Results for crystals of space group Pm-3m that contain oxygen: linear thermal expansion coefficient at 300 K, Grüneisen parameter and volume per atom

The following 10 crystals of space group Pm-3m that contain oxygen were calculated with PET-OMAD-S in UPET. The table gives their linear thermal expansion coefficient at 300 K, Grüneisen parameter and volume per atom.

| crystal | linear thermal expansion at 300 K (×10⁻⁶/K) | Grüneisen parameter at 300 K | volume per atom (Å³) |
|---|---|---|---|
| Sr3CaO4 | 19 | 2.30 | 16.066 |
| Sr3SnO | 18 | 1.68 | 26.386 |
| Sr3PbO | 17 | 1.52 | 26.785 |
| MgZn3O4 | 16 | 2.37 | 9.631 |
| Mg3CdO4 | 14 | 1.93 | 10.620 |
| Ca3CdO4 | 13 | 1.65 | 13.360 |
| Sc3GaO | 13 | 1.76 | 15.889 |
| CaCd3O4 | 12 | 1.71 | 13.080 |
| Sc3AlO | 12 | 1.62 | 16.331 |
| Sc3InO | 11 | 1.51 | 16.925 |

Across the table, Sr3PbO is at the top end of the volume per atom range with 26.785 Å³, and MgZn3O4 is at the bottom end with 9.631 Å³. As a rule, the volume per atom falls as the Grüneisen parameter rises, although individual crystals deviate. Compare Sr3CaO4 and CaCd3O4: the Grüneisen parameter is 2.30 for Sr3CaO4 and 1.71 for CaCd3O4, so Sr3CaO4 has the larger Grüneisen parameter. Its volume per atom is nevertheless larger, at 16.066 Å³ against 13.080 Å³.